The table covers 7 films with (110) faces that contain iodine. Its columns give the electron affinity, mean nearest-neighbour distance, ionisation energy and minimum direct gap. Every value comes from a calculation with PBE in GPAW.

| crystal | crystal structure | film | electron affinity (eV) | mean nearest-neighbour distance (Å) | ionisation energy (eV) | minimum direct gap (eV) |
|---|---|---|---|---|---|---|
| LiBiI4(110) | Imma | 12.5 Å | 4.299 | 2.9244 | 6.232 | 2.0 |
| CsTlI2(110) | – | 11 Å, Tl at the surface | 3.044 | 3.5573 | 5.796 | 2.8 |
| KI(110) | CsCl type | 15.4 Å | 1.984 | 3.7099 | 5.032 | 3.0 |
| K2IBr(110) | P4/mmm | 8.9 Å | 1.953 | 3.5031 | 5.199 | 3.2 |
| CsKI2(110) | – | 11 Å, K at the surface | 2.105 | 3.6109 | 5.406 | 3.3 |
| CsI(110) | CsCl type | 16.5 Å | 1.590 | 3.9993 | 4.945 | 3.4 |
| RbKIBr(110) | P4/mmm | 3.5 Å | 1.672 | 3.5379 | 5.582 | 3.9 |

LiBiI4(110) has the highest ionisation energy in the table, at 6.232 eV. CsI(110) has the lowest, at 4.945 eV. The ionisation energy tends to follow the electron affinity. It is mostly higher where the electron affinity is larger. KI(110) is an exception. Its electron affinity is larger than that of RbKIBr(110), 1.984 eV against 1.672 eV. Yet its ionisation energy is lower, 5.032 eV against 5.582 eV.